For 13 crystals that contain manganese, the Fermi velocity, degree of spin polarisation near the Fermi level and maximum atomic spin moment were calculated with LDA (VWN), using FLEUR. The results are collected in the table that follows. The atomic positions and cell shapes come from a prior relaxation at the PBE level. Unlike the other columns, the mean atomic mass was not calculated but derived from each formula.

| crystal | mean atomic mass (u) | mean Fermi velocity (×10⁵ m/s) | degree of spin polarisation (%) | max. spin moment of an atom (μB) |
|---|---|---|---|---|
| MnAlAu2 (Heusler) | 119 | 7.71 | 25.61 | 3.7 |
| MnS (rock salt) | 43 | 5.30 | 15.44 | 3.9 |
| MnPd (CsCl type) | 81 | 5.76 | 42.51 | 4.0 |
| MnCoPdPt (Pmmm) | 104 | 2.64 | 27.57 | 3.4 |
| MnIr (P4/mmm) | 124 | 4.56 | 12.77 | 1.1 |
| Mn2ZnAu (P4/mmm) | 93 | 3.76 | 47.73 | 3.5 |
| MnGa (P4/mmm) | 62 | 4.74 | 28.77 | 2.4 |
| MnNi2Ge (Heusler) | 61 | 3.87 | 24.84 | 3.3 |
| Mn2ZnAg (P4/mmm) | 71 | 3.23 | 68.34 | 3.3 |
| MnGaCo2 (Heusler) | 61 | 1.85 | 72.73 | 2.7 |
| NbMn2Al (Heusler) | 57 | 2.24 | 88.68 | 1.1 |
| MnNi2Au (Pmm2) | 92 | 2.33 | 42.78 | 3.4 |
| MnCo2Au (Pmm2) | 92 | 2.29 | 63.65 | 3.3 |

The spread in Fermi velocity is bounded by MnGaCo2, at 1.85 ×10⁵ m/s, and MnAlAu2, at 7.71 ×10⁵ m/s. A higher Fermi velocity usually goes along with a lower degree of spin polarisation near the Fermi level, although the pattern is not strict. The trend fails for MnPd against MnNi2Ge: MnPd leads in Fermi velocity (5.76 ×10⁵ m/s against 3.87 ×10⁵ m/s), but its degree of spin polarisation near the Fermi level is higher (42.51 % against 24.84 %). For the 3 members of the table that contain cobalt, the mean Fermi velocity comes to 2.26 ×10⁵ m/s. The other crystals reach a mean of 4.35 ×10⁵ m/s.